# Table of minimum direct gaps for crystals of space group I4_1/amd that contain oxygen

Listed below are 11 crystals of space group I4_1/amd that contain oxygen together with their minimum direct gaps, as obtained from calculations with HSE06 in VASP 6.6.1. The crystal structures had been relaxed with r2SCAN beforehand. Mean atomic masses are also listed. They follow from the formula of each crystal rather than from the calculations.

| crystal | mean atomic mass (u) | minimum direct gap (eV) |
|---|---|---|
| LiAlO2 | 16.48 | 8.4 |
| LiGaO2 | 27.17 | 5.6 |
| YVO4 | 33.97 | 4.4 |
| InPO4 | 34.96 | 5.2 |
| BaLi2O2 | 36.64 | 4.2 |
| LiInO2 | 38.44 | 4.1 |
| LaVO4 | 42.31 | 4.6 |
| LuPO4 | 44.99 | 8.0 |
| SnO2 | 50.24 | 3.8 |
| BaCu2O2 | 59.28 | 2.7 |
| LiTlO2 | 60.83 | 2.5 |

As a rule, though not without exceptions, a higher mean atomic mass is accompanied by a smaller minimum direct gap. Against this tendency, LuPO4 has a higher mean atomic mass than YVO4 (44.99 u and 33.97 u) but a larger minimum direct gap (8.0 eV and 4.4 eV). Among the entries, LiAlO2 has the largest minimum direct gap, at 8.4 eV, and LiTlO2 has the smallest minimum direct gap, at 2.5 eV. The series LiAlO2 8.4 eV, LiGaO2 5.6 eV, LiInO2 4.1 eV, LiTlO2 2.5 eV replaces one element by successive members further down the same group. The minimum direct gap decreases with every step.